## Volume per atom and density of crystals of two elements

This table gives calculated volume per atom and density of 13 crystals of two elements. The calculations were done with PBEsol in GPAW. Mean atomic mass follows from the formula alone and is not a result of the calculations.

```json
[
  {"crystal": "AuIr", "structure": "CsCl type", "volume per atom (Å³)": 15.67, "mean atomic mass (u)": 194.59, "density (g/cm³)": 20.620},
  {"crystal": "Cs3Ba", "structure": "Fm-3m", "volume per atom (Å³)": 90.92, "mean atomic mass (u)": 134.02, "density (g/cm³)": 2.448},
  {"crystal": "Y3Hf", "structure": "Imm2", "volume per atom (Å³)": 28.05, "mean atomic mass (u)": 111.30, "density (g/cm³)": 6.589},
  {"crystal": "AuAs3", "structure": "P4/mmm", "volume per atom (Å³)": 19.58, "mean atomic mass (u)": 105.43, "density (g/cm³)": 8.941},
  {"crystal": "Zn3Pb", "structure": "Cu3Au type", "volume per atom (Å³)": 18.82, "mean atomic mass (u)": 100.83, "density (g/cm³)": 8.898},
  {"crystal": "SbAs", "structure": "R3m", "volume per atom (Å³)": 24.84, "mean atomic mass (u)": 98.34, "density (g/cm³)": 6.573},
  {"crystal": "MgTe2", "structure": "R-3m", "volume per atom (Å³)": 32.22, "mean atomic mass (u)": 93.17, "density (g/cm³)": 4.802},
  {"crystal": "CaCd2", "structure": "Imma", "volume per atom (Å³)": 25.03, "mean atomic mass (u)": 88.30, "density (g/cm³)": 5.858},
  {"crystal": "Ca3Pb", "structure": "Cu3Au type", "volume per atom (Å³)": 31.14, "mean atomic mass (u)": 81.86, "density (g/cm³)": 4.365},
  {"crystal": "ZrAs2", "structure": "Pnma", "volume per atom (Å³)": 18.59, "mean atomic mass (u)": 80.36, "density (g/cm³)": 7.177},
  {"crystal": "Cu3Ge", "structure": "P-6m2", "volume per atom (Å³)": 12.86, "mean atomic mass (u)": 65.82, "density (g/cm³)": 8.498},
  {"crystal": "Sn3N4", "structure": "Fd-3m", "volume per atom (Å³)": 13.12, "mean atomic mass (u)": 58.88, "density (g/cm³)": 7.451},
  {"crystal": "Si11Sn", "structure": "P3m1", "volume per atom (Å³)": 21.12, "mean atomic mass (u)": 35.64, "density (g/cm³)": 2.802}
]
```

- The largest volume per atom belongs to Cs3Ba with 90.92 Å³, the smallest volume per atom to Cu3Ge with 12.86 Å³.
- Most crystals with a larger volume per atom have a lower density, with some exceptions.
- The trend does not always hold. Y3Hf has a larger volume per atom than Si11Sn (28.05 Å³ against 21.12 Å³), yet its density is higher: 6.589 g/cm³ compared with 2.802 g/cm³.
- Mean atomic mass explains why Y3Hf is denser than Si11Sn despite its larger volume per atom: 111.30 u for Y3Hf against 35.64 u for Si11Sn. Density equals mean atomic mass over volume per atom, so the mass difference decides the comparison.
- A further case is AuAs3 against Sn3N4. Although AuAs3 has the larger volume per atom (19.58 Å³ versus 13.12 Å³), its density is higher, at 8.941 g/cm³ compared with 7.451 g/cm³ for Sn3N4.
- Density is mean atomic mass over volume per atom. For AuAs3, the mean atomic mass is 105.43 u, against 58.88 u for Sn3N4. This is why AuAs3 is the denser of the two, even though its atoms take up more room.